Calculated with MACE-MPA-0 in MACE 0.3.16, the shear modulus and elastic constant C12 of 11 crystals of space group P-6m2 that contain copper are summarized in the following table.

| crystal | shear modulus (GPa) | C12 (GPa) |
|---|---|---|
| CuRu5 | 147 | 175 |
| Co2CuRu | 88 | 149 |
| Al2CuAgO4 | 72 | 88 |
| Al3Ni2Cu3 | 54 | 117 |
| CoCu6Pt | 51 | 133 |
| GaInCo2Cu2 | 46 | 135 |
| Cu6AgPt | 42 | 123 |
| Al2Ga2Cu7 | 41 | 100 |
| Fe3Cu3Sn2 | 39 | 89 |
| Y2CuAgO4 | 33 | 57 |
| Ga2Cu3Ag3 | 28 | 78 |

There is a clear tendency for the elastic constant C12 to be higher in crystals whose shear modulus is higher. Exceptions do occur. Al2CuAgO4 has a higher shear modulus than Cu6AgPt (72 GPa against 42 GPa), yet its elastic constant C12 is lower (88 GPa against 123 GPa). At 175 GPa, the elastic constant C12 of CuRu5 is the highest in the table. That of Y2CuAgO4, 57 GPa, is the lowest. For the 4 entries that contain silver, the mean elastic constant C12 is 86 GPa, against 128 GPa for the others.